Computed densities of states near the Fermi level of crystals of three elements

We calculated the densities of states near the Fermi level of 9 crystals of three elements with WC. The calculations were run in Quantum ESPRESSO, and the results are collected in the table below. The crystal structures were relaxed beforehand with PBEsol, a different method from the one used for the values here. The mean atomic mass is given from the formula of each crystal. No calculation of the structure enters it.

| crystal | mean atomic mass (u) | DOS within 0.2 eV of the Fermi level (states/eV per atom) |
|---|---|---|
| Ta3NbN2 (P3m1) | 111 | 0.385 |
| InCuO2 (P3m1) | 53 | 0.431 |
| Ni5Si3Ge2 (P2/m) | 52 | 0.409 |
| NiPtSi (I-4m2) | 94 | 0.500 |
| YAlNi (P-62m) | 58 | 0.755 |
| LaFeO3 (R-3c) | 49 | 0.510 |
| FeCoPd2 (Pmmm) | 82 | 0.968 |
| MnCuP (P-62m) | 50 | 0.690 |
| YAl2Ge2 (P-3m1) | 58 | 0.307 |

No clear connection between the density of states near the Fermi level and the mean atomic mass can be seen in these data. Of the crystals listed, FeCoPd2 has the highest density of states near the Fermi level, at 0.968 states/eV per atom, and YAl2Ge2 has the lowest density of states near the Fermi level, at 0.307 states/eV per atom.